**Distance to the site's neighbours, density of states near the Fermi level and change in volume per atom for a set of point defects in crystals that contain lithium**

The table lists the distance to the site's neighbours, density of states near the Fermi level and change in volume per atom of 9 point defects in crystals that contain lithium. All values were calculated with LDA in VASP.

| crystal | crystal structure | defect | mean distance to neighbours (Å) | DOS within 0.4 eV of the Fermi level (states/eV per atom) | change in volume (%) |
|---|---|---|---|---|---|
| LiAlPI | R3m | Hg-doped, cell of 28 atoms | 2.525 | 0.22 | 2.818 |
| LiAg7 | Fm-3m | 3.57% In | 2.844 | 0.27 | 0.836 |
| LiGa2Ir | I4/mmm | 25% Pd, +1.5% biaxial strain in the (001) plane | 2.783 | 0.36 | 0.454 |
| LiCd | Fd-3m | Ga-doped, cell of 32 atoms | 2.789 | 0.30 | 0.159 |
| Li | hcp | Mg-doped, cell of 48 atoms | 3.003 | 0.46 | -0.007 |
| LiZrSiP | P4/nmm | Zn-doped, cell of 32 atoms | 2.481 | 0.22 | -0.056 |
| Li2AlAg | F-43m | Zn-doped, cell of 32 atoms | 2.640 | 0.33 | -0.314 |
| Li5ScTeN2 | P4/mmm | Co-doped, cell of 36 atoms | 1.861 | 0.18 | -1.340 |
| Li4Mg3Cd | R-3m | 8.33% Au | 2.945 | 0.36 | -2.021 |

Crystals with a higher density of states near the Fermi level mostly have a larger distance to the site's neighbours as well. There are exceptions. One exception is LiGa2Ir with 25% Pd. It has a higher density of states near the Fermi level than LiAg7 with 3.57% In (0.36 states/eV per atom against 0.27 states/eV per atom), but its distance to the site's neighbours is smaller (2.783 Å against 2.844 Å). Among these crystals, the distance to the site's neighbours of Mg-doped Li is largest, at 3.003 Å. The distance to the site's neighbours of Co-doped Li5ScTeN2 is smallest, at 1.861 Å.